### Computed volume per atom, Fermi velocity and net spin moment per atom for a set of crystals that contain gadolinium

What follows is a table of 16 crystals that contain gadolinium together with their volume per atom, Fermi velocity and net spin moment per atom, each value calculated with PBE in VASP.

| crystal | volume per atom (Å³) | mean Fermi velocity (×10⁵ m/s) | net moment per atom (μB) |
|---|---|---|---|
| GdZnHgPt (F-43m) | 20.5 | 6.88 | 1.8 |
| GdMgHgPt (F-43m) | 21.4 | 6.64 | 1.8 |
| GdCdHgPt (F-43m) | 21.9 | 6.62 | 1.8 |
| GdAgHgPt (F-43m) | 21.2 | 6.14 | 1.8 |
| GdYSb2 (R-3m) | 30.3 | 5.45 | 1.7 |
| LiGdHg2 (Heusler) | 23.2 | 5.24 | 1.8 |
| GdTl3 (Cu3Au type) | 27.8 | 4.54 | 1.8 |
| GdLuIn2 (Heusler) | 26.5 | 4.30 | 1.8 |
| GdZn3 (Pmmm) | 20.1 | 4.24 | 1.9 |
| GdCu (CsCl type) | 21.7 | 4.22 | 3.6 |
| GdNi (Cmcm) | 20.6 | 3.70 | 3.6 |
| GdGaGe (P-6m2) | 21.4 | 3.66 | 2.3 |
| GdZn (CsCl type) | 23.5 | 3.27 | 3.8 |
| GdY (R-3m) | 32.4 | 2.53 | 3.6 |
| GdBi (rock salt) | 32.8 | 2.51 | 3.5 |
| GdYO2 (R3m) | 19.0 | 1.63 | 2.1 |

As a broad tendency, the crystals with a larger net spin moment per atom are the ones with a lower Fermi velocity, though not in every case. One exception is GdZnHgPt compared with GdYSb2. Although the net spin moment per atom of GdZnHgPt is larger, at 1.8 μB against 1.7 μB, its Fermi velocity of 6.88 ×10⁵ m/s is higher than the 5.45 ×10⁵ m/s of GdYSb2. Another case that does not follow the tendency involves GdCu and GdYO2. The net spin moment per atom of GdCu is larger (3.6 μB against 2.1 μB), but its Fermi velocity of 4.22 ×10⁵ m/s is higher than that of GdYO2, which is 1.63 ×10⁵ m/s. Among all entries, GdZnHgPt shows the highest Fermi velocity and GdYO2 the lowest Fermi velocity, with values of 6.88 ×10⁵ m/s and 1.63 ×10⁵ m/s respectively. Averaged over the 4 crystals that contain platinum, the Fermi velocity is 6.57 ×10⁵ m/s. For the rest of the table the mean is 3.77 ×10⁵ m/s.